In this section we compare 6 crystals of space group Amm2. With MACE-MPA-0 in MACE, we calculate their mean nearest-neighbour distance, formation energy and density, which the table lists. Unlike the other columns, the mean atomic mass is not a calculated result but follows from the formula.

```
crystal	mean atomic mass (u)	mean nearest-neighbour distance (Å)	formation energy (eV/atom)	density (g/cm³)
Si5Pb3	95	2.51	0.3366	5.732
Cu8SbAs3	71	2.54	0.0281	7.904
BaCa3Zn2N4	44	2.09	-0.5926	4.030
HfVSi4	57	2.50	-0.4036	6.474
Ta2CS	101	2.19	-0.2872	11.784
LiNi3Cu3Sn	62	2.54	-0.0595	8.078
```

The mean nearest-neighbour distance and the formation energy mostly rise together: a larger mean nearest-neighbour distance usually comes with a higher formation energy. The trend breaks for LiNi3Cu3Sn and Si5Pb3. Although the mean nearest-neighbour distance of LiNi3Cu3Sn is larger (2.54 Å, compared with 2.51 Å for Si5Pb3), the formation energy of LiNi3Cu3Sn is lower (-0.0595 eV/atom, compared with 0.3366 eV/atom).